## Computed degree of spin polarisation near the Fermi level, lattice parameter a and density, crystals of space group P-6m2

We calculate the degree of spin polarisation near the Fermi level, lattice parameter a and density of 6 crystals of space group P-6m2 with rev-vdW-DF2, using VASP 6.6.1, and collect the results in the table below. The mean atomic mass is not a calculated result. It follows from the formula.

| crystal | degree of spin polarisation (%) | a (Å) | mean atomic mass (u) | density (g/cm³) |
|---|---|---|---|---|
| TaFeS4 | 15.24 | 3.25 | 61 | 5.704 |
| VWTe2S2 | 26.83 | 3.30 | 92 | 7.292 |
| VCrTe2Se2 | 10.18 | 3.36 | 86 | 6.584 |
| VReTe2S2 | 18.36 | 3.39 | 93 | 7.224 |
| FeSbSe4 | 27.57 | 3.56 | 82 | 6.127 |
| VCoTe4 | 35.71 | 3.61 | 103 | 7.103 |

For degree of spin polarisation near the Fermi level, the values run between 10.18 % for VCrTe2Se2 and 35.71 % for VCoTe4. As a rule, where the degree of spin polarisation near the Fermi level is higher, the lattice parameter a is larger too. Compare TaFeS4 with VCrTe2Se2: TaFeS4 has the higher degree of spin polarisation near the Fermi level, 15.24 % against 10.18 %, while its lattice parameter a of 3.25 Å is smaller than the 3.36 Å of VCrTe2Se2.